**Density of states near the Fermi level, Fermi velocity and mean nearest-neighbour distance across crystals that contain nitrogen**

For 11 crystals that contain nitrogen, the density of states near the Fermi level, Fermi velocity and mean nearest-neighbour distance were computed at the RPBE level with the unnamed plane-wave code. The table gives the results.

```
crystal  structure  DOS within 0.2 eV of the Fermi level (states/eV per atom)  mean Fermi velocity (×10⁵ m/s)  mean nearest-neighbour distance (Å)
TiMoN2       P-6m2                                                      0.610                           2.427                                 2.16
ZrMoN2       P-6m2                                                      0.507                           2.434                                 2.21
HfMoN2       P-6m2                                                      0.632                           2.648                                 2.21
V2CN          R-3m                                                      0.559                           3.667                                 2.06
Ti2CN         R-3m                                                      0.344                           5.834                                 2.15
TiWCN          R3m                                                      0.342                           6.040                                 2.15
NbN      rock salt                                                      0.513                           7.995                                 2.22
Zr2CN         R-3m                                                      0.264                           8.008                                 2.33
TaN      rock salt                                                      0.431                           9.308                                 2.22
ZrN      rock salt                                                      0.348                           9.840                                 2.31
HfN      rock salt                                                      0.320                          10.462                                 2.29
```

Crystals with a higher Fermi velocity mostly have a larger mean nearest-neighbour distance as well. An exception appears between V2CN (Fermi velocity 3.667 ×10⁵ m/s, mean nearest-neighbour distance 2.06 Å) and TiMoN2 (Fermi velocity 2.427 ×10⁵ m/s, mean nearest-neighbour distance 2.16 Å). The Fermi velocity is higher for V2CN, but its mean nearest-neighbour distance is smaller. A further exception is Ti2CN: its Fermi velocity of 5.834 ×10⁵ m/s is higher than the 2.434 ×10⁵ m/s of ZrMoN2, yet its mean nearest-neighbour distance (2.15 Å) is smaller than that of ZrMoN2 (2.21 Å).